## Crystals that contain oxygen: band gaps

Below you'll find band gaps for 11 crystals that contain oxygen. These are calculated values. I used VASP 6.6.1 with DD-r2SCANH. The structures were relaxed first, with r2SCAN+rVV10. These calculations used them as they were. The mean atomic mass isn't a calculated result. It follows from the formula.

| crystal | band gap (eV) | mean atomic mass (u) |
|---|---|---|
| ZnSn3O4 (Amm2) | 1.689 | 60.7 |
| MgSn3O4 (Amm2) | 1.927 | 55.6 |
| Si3SnO6 (R-3) | 2.449 | 29.9 |
| SnO (Pmn2_1) | 2.505 | 67.4 |
| GePb5O8 (P-1) | 3.629 | 88.3 |
| AgCNO (Cm) | 4.972 | 37.5 |
| CuCNO (Cm) | 5.006 | 26.4 |
| NaCNO (Cm) | 8.756 | 16.3 |
| CO2 (rutile) | 11.780 | 14.7 |
| CO2 (Cmce) | 11.816 | 14.7 |
| CO2 (Pbcn) | 11.866 | 14.7 |

For band gap, CO2 (Pbcn) is at the top with 11.866 eV. ZnSn3O4 is at the bottom with 1.689 eV. Crystals with a higher mean atomic mass mostly have a smaller band gap. It's a tendency, not a rule. It doesn't hold for every pair. GePb5O8 has a mean atomic mass of 88.3 u and MgSn3O4 one of 55.6 u. Still, the band gap of GePb5O8 (3.629 eV) is larger than that of MgSn3O4 (1.927 eV). Group the crystals by whether they contain carbon. The 6 that do have a mean band gap of 9.033 eV. The others come to 2.440 eV.